## Change in volume per atom and distance to the site's neighbours for point defects in crystals that contain carbon

Below are the change in volume per atom and distance to the site's neighbours of 15 point defects in crystals that contain carbon, each obtained from a PET-OMat-S calculation in UPET.

```json
[
  {"crystal": "Hf4CN", "crystal structure": "Cmmm", "defect": "W-doped, cell of 24 atoms", "change in volume (%)": -1.7, "mean distance to neighbours (Å)": 2.1614},
  {"crystal": "HfNbCN", "crystal structure": "R3m", "defect": "Ta-doped, cell of 28 atoms", "change in volume (%)": -0.1, "mean distance to neighbours (Å)": 2.2351},
  {"crystal": "TaNb2C3", "crystal structure": "P-3m1", "defect": "Ti-doped, cell of 24 atoms", "change in volume (%)": -0.8, "mean distance to neighbours (Å)": 2.2197},
  {"crystal": "Si2GeC", "crystal structure": "R3m", "defect": "Al-doped, cell of 32 atoms", "change in volume (%)": 0.4, "mean distance to neighbours (Å)": 2.1172},
  {"crystal": "Cs2PtC2", "crystal structure": "P-3m1", "defect": "Au-doped, cell of 30 atoms", "change in volume (%)": 0.5, "mean distance to neighbours (Å)": 2.0036},
  {"crystal": "GeSiC2", "crystal structure": "P-4m2", "defect": "B-doped, cell of 32 atoms", "change in volume (%)": 1.6, "mean distance to neighbours (Å)": 1.9551},
  {"crystal": "Hf3Al2WC2", "crystal structure": "P3m1", "defect": "25% Si", "change in volume (%)": 4.4, "mean distance to neighbours (Å)": 2.6482},
  {"crystal": "Si3C", "crystal structure": "P-4m2", "defect": "3.33% Sb", "change in volume (%)": 1.8, "mean distance to neighbours (Å)": 2.4851},
  {"crystal": "Ta5Al2C3", "crystal structure": "R-3m", "defect": "25% Ge", "change in volume (%)": -0.4, "mean distance to neighbours (Å)": 2.9375},
  {"crystal": "Si5C", "crystal structure": "P-6m2", "defect": "3.33% B", "change in volume (%)": -3.0, "mean distance to neighbours (Å)": 1.6655},
  {"crystal": "Hf2Mo2CN", "crystal structure": "Cmmm", "defect": "B-doped, cell of 24 atoms", "change in volume (%)": 1.6, "mean distance to neighbours (Å)": 2.2444},
  {"crystal": "Hf2Ti2CN3", "crystal structure": "R3m", "defect": "12.5% Zr", "change in volume (%)": 0.2, "mean distance to neighbours (Å)": 2.2550},
  {"crystal": "SiC", "crystal structure": "P6_3mc", "defect": "5.56% Sb", "change in volume (%)": 2.4, "mean distance to neighbours (Å)": 2.0865},
  {"crystal": "NbSi2C3", "crystal structure": "P3m1", "defect": "B-doped, cell of 24 atoms", "change in volume (%)": 1.5, "mean distance to neighbours (Å)": 2.0465},
  {"crystal": "Ti3NbCN3", "crystal structure": "R3m", "defect": "16.7% O", "change in volume (%)": 0.6, "mean distance to neighbours (Å)": 2.2260}
]
```

Across these crystals, the change in volume per atom does not follow the distance to the site's neighbours in any clear way. Averaged over the 6 crystals that contain silicon, the distance to the site's neighbours is 2.0593 Å. Averaged over the others, it is 2.3257 Å. The largest distance to the site's neighbours belongs to Ta5Al2C3 with 25% Ge, at 2.9375 Å. The smallest distance to the site's neighbours belongs to Si5C with 3.33% B, at 1.6655 Å.